Point defects in crystals that contain sodium: outward shift of the neighbours and defect formation energy

Unnamed-code calculations at the PBE level provide the outward shift of the neighbours and defect formation energy listed here for 10 point defects in crystals that contain sodium.

| crystal | crystal structure | defect | mean outward shift of neighbours (Å) | defect formation energy (eV) |
|---|---|---|---|---|
| NaLiTaNbO6 | R3 | Nb vacancy, cell of 39 atoms | 0.2 | 17.0 |
| NaSb3F10 | P6_3 | F vacancy (site 2 of 4), cell of 27 atoms | -0.2 | 4.6 |
| Na2PtC2 | P-3m1 | C vacancy, cell of 29 atoms | -0.3 | 4.0 |
| CsNaH2O2 | Pm | O vacancy (6-fold site), cell of 47 atoms | -1.2 | 3.5 |
| NaSr2LaTi4O12 | P-42m | Ti-on-Sr antisite (20-fold site), cell of 40 atoms | -0.1 | 3.4 |
| Na4Li2MnCl8 | I4/mmm | Na vacancy, cell of 29 atoms | 0.0 | 3.2 |
| Na2AgBi3S6 | C2/m | Bi vacancy (site 1 of 2), cell of 23 atoms | 0.1 | 2.9 |
| NaLiAg2O2 | C2/c | Ag-on-Na antisite, cell of 24 atoms | -0.1 | 1.7 |
| K4Na2Al2As3P | Cm | Na vacancy, cell of 23 atoms | -0.1 | 1.4 |
| NaAu2 | I4_1/amd | Au vacancy, −0.5% biaxial strain in the (001) plane, cell of 23 atoms | 0.0 | 0.4 |

Of all entries, the Nb vacancy in NaLiTaNbO6 has the largest outward shift of the neighbours, at 0.2 Å, and the O vacancy in CsNaH2O2 the smallest, at -1.2 Å. Across the table, knowing the outward shift of the neighbours of a crystal says little about its defect formation energy.

Defect energies refer to neutral defects and to atoms exchanged with the pure elements.